We use SevenNet with SevenNet-l3i5 to calculate the maximum shift of a host atom, defect formation energy and outward shift of the neighbours of 17 zinc vacancies. The table shows the results.

\begin{tabular}{lrrrrr}
\hline
crystal & crystal structure & defect & max. shift of a host atom (Å) & defect formation energy (eV) & mean outward shift of neighbours (Å) \\
\hline
Cu2ZnSnS4 & I-42m & Zn vacancy, cell of 31 atoms & 0.1 & 2.139 & -0.086 \\
ZnO & zinc blende & Zn vacancy, cell of 31 atoms & 0.2 & 5.233 & 0.203 \\
Zn2Cd3SeS4 & R3m & Zn vacancy (next to 3 S and 1 Se), cell of 29 atoms & 0.2 & 3.136 & 0.035 \\
MgZn7O8 & P3m1 & Zn vacancy (site 4 of 7), cell of 47 atoms & 0.4 & 5.035 & 0.340 \\
MgZnO2 & Cmmm & Zn vacancy, cell of 31 atoms & 0.3 & 5.656 & 0.268 \\
Mg2ZnCu3 & R-3m & Zn vacancy, cell of 23 atoms & 0.1 & 1.292 & -0.052 \\
CaZn2P2 & P-3m1 & Zn vacancy, cell of 29 atoms & 0.2 & 1.421 & 0.063 \\
MgZn4O5 & R3m & Zn vacancy (site 1 of 4), cell of 29 atoms & 0.3 & 5.224 & 0.263 \\
Mg5ZnO6 & Amm2 & Zn vacancy, cell of 47 atoms & 0.2 & 4.897 & 0.163 \\
RbZn4As3 & P4/mmm & Zn vacancy, cell of 31 atoms & 0.3 & 0.950 & -0.006 \\
ZnCdO2 & P-4m2 & Zn vacancy, cell of 31 atoms & 0.4 & 4.853 & 0.429 \\
Zn5Se2S3 & R3m & Zn vacancy (site 4 of 5), cell of 29 atoms & 0.1 & 3.521 & -0.044 \\
Zn4TeSeS2 & Pm & Zn vacancy (site 2 of 4), cell of 31 atoms & 0.3 & 2.020 & -0.079 \\
Mg3ZnO4 & R-3m & Zn vacancy, cell of 31 atoms & 0.1 & 4.625 & 0.082 \\
Mg2ZnO3 & Immm & Zn vacancy, cell of 29 atoms & 0.1 & 4.270 & 0.110 \\
CaZnF4 & I4\_1/a & Zn vacancy, cell of 23 atoms & 0.8 & 8.363 & 0.473 \\
ZnCu2PbS4 & I-4 & Zn vacancy, cell of 31 atoms & 0.1 & 2.603 & -0.020 \\
\hline
\end{tabular}

The defect formation energy ranges from 0.950 eV for the Zn vacancy in RbZn4As3 up to 8.363 eV for the Zn vacancy in CaZnF4. As a rule, the table shows a larger outward shift of the neighbours for crystals whose defect formation energy is higher. The trend breaks for the Zn vacancy in Cu2ZnSnS4 and the Zn vacancy in RbZn4As3. Although the defect formation energy of the Zn vacancy in Cu2ZnSnS4 is higher (2.139 eV, compared with 0.950 eV for the Zn vacancy in RbZn4As3), the outward shift of the neighbours of the Zn vacancy in Cu2ZnSnS4 is smaller (-0.086 Å, compared with -0.006 Å). The Zn vacancy in Mg5ZnO6 and the Zn vacancy in ZnCdO2 have nearly the same defect formation energy (4.897 eV and 4.853 eV), but their outward shifts of the neighbours differ clearly (0.163 Å and 0.429 Å).

These energies describe neutral defects, with atoms exchanged with the pure elements.